PET-MAD-S 1.6 calculations in UPET 0.3.1 gave the maximum zone-centre phonon frequency without LO shift, bulk modulus, shear modulus and density listed here for 11 crystals that contain platinum.

| crystal | structure | max. phonon at Γ, no LO shift (cm⁻¹) | bulk modulus (GPa) | shear modulus (GPa) | density (g/cm³) |
|---|---|---|---|---|---|
| PdPtTe2 | R3m | 191 | 50.78 | 20 | 9.779 |
| Li2Ga4PtRh | R-3m | 370 | 98.79 | 26 | 8.805 |
| ZnPtSn2 | P-3m1 | 217 | 73.59 | 26 | 9.768 |
| PdPt4 | C2/m | 183 | 204.08 | 34 | 19.226 |
| Pd2Pt4Si3 | Amm2 | 390 | 156.04 | 34 | 13.740 |
| MgPt3N3F3 | Pm | 837 | 100.04 | 35 | 8.710 |
| Pd3PtGe4 | Pm | 229 | 123.10 | 51 | 10.274 |
| Ti3PtSi4 | P2_1/m | 433 | 144.61 | 59 | 6.305 |
| PtWMo2 | Amm2 | 215 | 246.99 | 90 | 15.227 |
| CuPt2W | P4/mmm | 211 | 211.52 | 110 | 18.302 |
| NbPtRu2 | P4/mmm | 206 | 250.44 | 147 | 13.779 |

In maximum zone-centre phonon frequency without LO shift, the table spanned 183 cm⁻¹ (PdPt4) to 837 cm⁻¹ (MgPt3N3F3). A tendency showed between density and maximum zone-centre phonon frequency without LO shift: as one rose, the other mostly fell. The comparison of Pd2Pt4Si3 with ZnPtSn2 ran the other way. With 13.740 g/cm³ against 9.768 g/cm³, Pd2Pt4Si3 had the higher density, yet its maximum zone-centre phonon frequency without LO shift of 390 cm⁻¹ was higher than the 217 cm⁻¹ of ZnPtSn2. A similar density (8.805 g/cm³ for Li2Ga4PtRh, 8.710 g/cm³ for MgPt3N3F3) did not mean a similar maximum zone-centre phonon frequency without LO shift, which came out as 370 cm⁻¹ and 837 cm⁻¹.